## Crystals of space group Immm that contain boron: lattice parameter a and density

The table lists the lattice parameter a and density of 11 crystals of space group Immm that contain boron, calculated with SevenNet-l3i5 in SevenNet.

<table>
<tr><th>crystal</th><th>a (Å)</th><th>density (g/cm³)</th></tr>
<tr><td>NiMo2B2</td><td>3.192</td><td>8.67</td></tr>
<tr><td>HfNbB4</td><td>3.127</td><td>9.03</td></tr>
<tr><td>TaNbB4</td><td>3.113</td><td>9.42</td></tr>
<tr><td>ThCr2B6</td><td>3.109</td><td>7.80</td></tr>
<tr><td>LaCr2B6</td><td>3.098</td><td>5.93</td></tr>
<tr><td>YCr2B6</td><td>3.061</td><td>5.17</td></tr>
<tr><td>Co2MoB4</td><td>3.023</td><td>7.37</td></tr>
<tr><td>Ru2MoB4</td><td>3.019</td><td>8.58</td></tr>
<tr><td>Fe2MoB4</td><td>2.980</td><td>7.15</td></tr>
<tr><td>CrB4</td><td>2.851</td><td>4.25</td></tr>
<tr><td>Al2BN3</td><td>2.723</td><td>3.99</td></tr>
</table>

Crystals with a larger lattice parameter a mostly have a higher density as well. An exception appears with LaCr2B6, whose lattice parameter a of 3.098 Å exceeds that of Ru2MoB4 (3.019 Å). Its density, 5.93 g/cm³, is nevertheless lower than that of Ru2MoB4, 8.58 g/cm³. The same happens for NiMo2B2 compared with TaNbB4. With 3.192 Å against 3.113 Å, NiMo2B2 has the larger lattice parameter a of the two, while its density (8.67 g/cm³) is lower than that of TaNbB4 (9.42 g/cm³). NiMo2B2 has the largest lattice parameter a, at 3.192 Å. Al2BN3 has the smallest, at 2.723 Å. The lattice parameter a hardly separates TaNbB4 (3.113 Å) from LaCr2B6 (3.098 Å). The density does, at 9.42 g/cm³ against 5.93 g/cm³.